The following table holds calculated Young's modulus and volume per atom for 15 crystals of three elements. UPET was used with PET-OMAD-S for all of them.

\begin{tabular}{lrr}
\hline
crystal & Young's modulus (GPa) & volume per atom (Å³) \\
\hline
NaSrSb (half-Heusler) & 27 & 35.997 \\
Hg4Te3Se (R3m) & 31 & 33.170 \\
Cd3Te2Se (P3m1) & 38 & 32.144 \\
ZnCd2Te3 (Pm) & 44 & 32.041 \\
Sc3GaGe (Pm-3m) & 99 & 24.349 \\
In2CS (P3m1) & 84 & 20.638 \\
Ga7BP8 (Pm) & 132 & 18.793 \\
Zn3BeS4 (P3m1) & 96 & 17.978 \\
NaLiS (P4/nmm) & 62 & 17.250 \\
InPd2Ge (Pmn2\_1) & 102 & 17.093 \\
ScTi6Mo (P-6m2) & 76 & 16.973 \\
LaRh3B (Pm-3m) & 157 & 15.219 \\
CaCd3O4 (Pm-3m) & 150 & 13.080 \\
Hf5CN4 (I4/m) & 410 & 11.540 \\
LuTi3H8 (Pm-3m) & 95 & 7.666 \\
\hline
\end{tabular}

Hf5CN4 has the highest Young's modulus, with 410 GPa. NaSrSb has the lowest, with 27 GPa. Crystals with a higher Young's modulus mostly have a smaller volume per atom. An exception is Sc3GaGe. Its Young's modulus of 99 GPa is higher than the 62 GPa of NaLiS. Its volume per atom of 24.349 Å³ is larger than the 17.250 Å³ of NaLiS. Averaged over the 3 crystals that contain tellurium, the Young's modulus is 38 GPa. Averaged over the others, it is 124 GPa.